The formation energy, mean nearest-neighbour distance and density of 11 crystals of space group P-6m2 were calculated with PBE, using VASP, and are collected in the table. Unlike the other quantities, the mean atomic mass is obtained from the formula rather than from the calculations.

```
crystal	formation energy (eV/atom)	mean nearest-neighbour distance (Å)	mean atomic mass (u)	density (g/cm³)
CsRbMg2Br6	-1.7291	2.927	75	3.63
MgVAsP	-0.4342	2.522	45	4.39
ZrGeN2	-0.3388	2.306	48	6.16
GaInAg2O4	-1.1095	2.103	58	6.92
Zr5HfN6	-1.7175	2.290	60	8.25
InNi2Sb	-0.1992	2.564	88	8.34
TaNb4C2N3	-0.8104	2.229	62	9.19
TaFeN2	-0.4488	2.172	66	10.69
HfNb2WN4	-0.9083	2.198	76	11.49
CuAu2Sn	0.0142	2.690	144	11.70
Hf4ZnPbC2	-0.6318	2.474	126	12.10
```

- Crystals with a higher mean atomic mass tend to have a higher density.
- Comparing CsRbMg2Br6 with GaInAg2O4 gives a counterexample. The mean atomic mass of CsRbMg2Br6 (75 u) exceeds that of GaInAg2O4 (58 u), while the density of CsRbMg2Br6 (3.63 g/cm³) is lower than that of GaInAg2O4 (6.92 g/cm³).
- That CsRbMg2Br6 is less dense than GaInAg2O4 despite its heavier atoms is explained by the room its atoms occupy: the volume per atom is 34.182 Å³, compared with 13.922 Å³.